For 13 carbon-doped crystals that contain nitrogen, we calculated the gap between filled and empty levels, maximum atomic spin moment and substitution energy with PBEsol, using Quantum ESPRESSO 7.5, and collect the results in the following table.

| crystal | crystal structure | defect | gap between filled and empty levels (eV) | max. spin moment of an atom (μB) | substitution energy (eV) |
|---|---|---|---|---|---|
| NaNO2 | Imm2 | C-doped, cell of 32 atoms | 0.97 | 0.14 | -0.81 |
| Ge3N4 | I-43d | C-doped, cell of 28 atoms | 0.76 | 0.41 | 2.50 |
| Ge2SnN4 | Imma | C-doped, cell of 28 atoms | 0.00 | 0.30 | 2.99 |
| Si3N4 | P6_3/m | C-doped, cell of 42 atoms | 0.77 | 0.37 | 3.79 |
| Li4NF | I4_1/a | C-doped, cell of 48 atoms | 0.22 | 0.43 | 4.14 |
| Li3BN2 | I4_1/amd | C-doped, cell of 24 atoms | 0.08 | 0.20 | 4.18 |
| LaBN2 | P-1 | C-doped, cell of 24 atoms | 0.54 | 0.25 | 4.18 |
| GaAlN2 | P3m1 | C-doped, cell of 36 atoms | 0.00 | 0.27 | 4.20 |
| ScIn3N4 | P3m1 | C-doped, cell of 32 atoms | 0.00 | 0.43 | 4.50 |
| Al2GaN3 | Cmc2_1 | C-doped, cell of 36 atoms | 0.00 | 0.32 | 4.53 |
| GaAl3N4 | Pm | C-doped, cell of 32 atoms | 0.00 | 0.32 | 4.59 |
| AlN | wurtzite | C-doped, +0.75% biaxial strain in the (0001) plane, cell of 36 atoms | 0.18 | 0.33 | 5.05 |
| Al3NO3 | R-3m | C-doped, cell of 28 atoms | 0.00 | 0.41 | 5.12 |

In most cases, a higher substitution energy goes together with a smaller gap between filled and empty levels. A comparison of C-doped AlN with C-doped Ge2SnN4 runs against this tendency: C-doped AlN has a higher substitution energy (5.05 eV against 2.99 eV), and yet its gap between filled and empty levels, 0.18 eV, is larger than the 0.00 eV of C-doped Ge2SnN4. Averaged over the 5 crystals that contain aluminium, the gap between filled and empty levels is 0.04 eV. For the others, the mean is 0.42 eV.

All defects are treated as neutral. Their energies are given for atoms exchanged with the pure elements.